Crystals that contain silicon: density, maximum zone-centre phonon frequency without LO shift and shear modulus

The table lists density, maximum zone-centre phonon frequency without LO shift and shear modulus for 9 crystals that contain silicon. All values were calculated with PBE in the unnamed plane-wave code.

| crystal | structure | density (g/cm³) | max. phonon at Γ, no LO shift (cm⁻¹) | shear modulus (GPa) |
|---|---|---|---|---|
| TaWSi2Ge2 | C2/m | 10.409 | 343.7 | 145 |
| NiPdSi2 | P2_1/m | 6.711 | 380.0 | 66 |
| Co2Si | antifluorite | 6.614 | 413.7 | 45 |
| La2FeCoSi2 | P-4m2 | 6.200 | 366.9 | 40 |
| Zn4SiGeO8 | I-4 | 4.780 | 849.7 | 42 |
| MgHfSi2O7 | C2 | 4.755 | 1105.5 | 67 |
| ScInSi2O7 | C2 | 4.089 | 1099.6 | 65 |
| Si7SnC8 | Pm | 3.825 | 895.7 | 163 |
| MgAg2SiS4 | Pmn2_1 | 3.722 | 506.3 | 17 |

Mostly, the maximum zone-centre phonon frequency without LO shift is lower in crystals whose density is higher. MgHfSi2O7 and MgAg2SiS4 go against this. MgHfSi2O7 has the higher density (4.755 g/cm³ against 3.722 g/cm³), yet its maximum zone-centre phonon frequency without LO shift is higher: 1105.5 cm⁻¹ against 506.3 cm⁻¹. Of all entries, TaWSi2Ge2 shows the highest density (10.409 g/cm³) and MgAg2SiS4 the lowest (3.722 g/cm³).